**Films with (10-10) faces: ionisation energy, minimum direct gap and mean nearest-neighbour distance**

We use the unnamed code to calculate, with r2SCAN, the ionisation energy, minimum direct gap and mean nearest-neighbour distance of 17 films with (10-10) faces. The table collects the results.

```
crystal               crystal structure    film  ionisation energy (eV)  minimum direct gap (eV)  mean nearest-neighbour distance (Å)
SiO2(10-10)                      P3_121  15.9 Å                    7.64                     3.34                               1.5877
CsCaBr3(10-10)                 P6_3/mmc  13.4 Å                    6.39                     4.93                               3.0549
LiAgCl2(10-10)                     R-3m   8.6 Å                    6.18                     2.43                               2.4323
CsIBr2(10-10)                      R-3m  11.1 Å                    6.11                     2.15                               2.9662
Mg3Zn2CdO6(10-10)                  P31m  10.0 Å                    6.06                     2.25                               1.9435
CdSe(10-10)                    wurtzite  11.4 Å                    5.96                     1.57                               2.6019
Zn3Cd3TeSe3S2(10-10)               P31m  18.9 Å                    5.84                     1.83                               2.4376
Zn2CdSe3(10-10)                  P6_3mc  10.6 Å                    5.81                     1.78                               2.4539
AlAs(10-10)                    wurtzite   6.9 Å                    5.66                     2.22                               2.3963
Ga2InP3(10-10)                   P6_3mc  10.2 Å                    5.26                     1.35                               2.3685
GaIn5N6(10-10)                     P31m   5.2 Å                    5.13                     0.48                               2.0352
K2Ge2Pb2O7(10-10)                   P-3  15.0 Å                    4.97                     2.89                               1.9622
MgCdO2(10-10)                      R-3m   3.6 Å                    4.94                     0.76                               2.0759
AlCuO2(10-10)                  P6_3/mmc  12.3 Å                    4.82                     2.34                               1.8547
KBiS2(10-10)                       R-3m   4.8 Å                    4.21                     0.78                               2.6666
ScGaN2(10-10)                      R-3m   5.4 Å                    3.62                     1.19                               1.9259
AcN(10-10)                     wurtzite  14.7 Å                    1.80                     0.63                               2.4579
```

Knowing the ionisation energy of a crystal in this table tells us little about its mean nearest-neighbour distance. For Mg3Zn2CdO6(10-10) and CdSe(10-10), the ionisation energy is almost equal at 6.06 eV and 5.96 eV, whereas the mean nearest-neighbour distance comes to 1.9435 Å and 2.6019 Å. CsCaBr3(10-10) has the largest mean nearest-neighbour distance in the table, 3.0549 Å, and SiO2(10-10) has the smallest mean nearest-neighbour distance, 1.5877 Å.